Films with (11-20) faces: computed ionisation energy and minimum direct gap

This table lists the ionisation energy and minimum direct gap of 16 films with (11-20) faces. All values were calculated with PBE in GPAW.

```
crystal             crystal structure                     film  ionisation energy (eV)  minimum direct gap (eV)
CsNaCl2(11-20)                   R-3m                    6.7 Å                    5.47                     3.98
NaInF4(11-20)                    R-3m                    7.8 Å                    8.11                     4.30
CaGaGeH(11-20)                   P3m1                    8.3 Å                    4.15                     0.76
K2BrCl(11-20)                    R-3m                    9.2 Å                    5.67                     4.00
Li3P(11-20)                  P6_3/mmc                   10.6 Å                    4.16                     0.95
Al3Ga2SbAs4(11-20)                R3m                    6.2 Å                    5.13                     0.29
PdTeSe(11-20)                    P3m1                    4.0 Å                    4.49                     0.81
GeSn(11-20)                      R-3m          8.8 Å, H-capped                    4.53                     0.28
GaAlAs2(11-20)                      –  10 Å, As at the surface                    5.04                     1.08
Mg2SeS(11-20)                    P3m1                   12.5 Å                    6.33                     3.00
Al2PN(11-20)                     P3m1                    7.0 Å                    5.33                     1.53
SiGe(11-20)                       R3m          6.0 Å, H-capped                    4.75                     1.46
ZnHgS2(11-20)                    P3m1                    8.0 Å                    5.96                     1.53
SrSnSe2(11-20)                   R-3m                    4.4 Å                    4.46                     2.05
ScCuTe2(11-20)                   P3m1                    4.2 Å                    5.09                     1.09
Si3Sn(11-20)                     P3m1         12.2 Å, H-capped                    4.43                     1.29
```

In most cases a larger minimum direct gap goes with a higher ionisation energy. SrSnSe2(11-20) and Al3Ga2SbAs4(11-20) break the pattern. SrSnSe2(11-20) has the larger minimum direct gap, at 2.05 eV against 0.29 eV. Its ionisation energy, 4.46 eV, is lower than the 5.13 eV of Al3Ga2SbAs4(11-20). Compare Li3P(11-20) with GeSn(11-20) as well. For Li3P(11-20), the minimum direct gap is larger: 0.95 eV against 0.28 eV. The ionisation energy of Li3P(11-20) is lower all the same, with 4.16 eV against 4.53 eV. The ionisation energy spans a range from 4.15 eV for CaGaGeH(11-20) to 8.11 eV for NaInF4(11-20). The 3 crystals that contain tin have a mean ionisation energy of 4.47 eV. For the others the mean is 5.36 eV.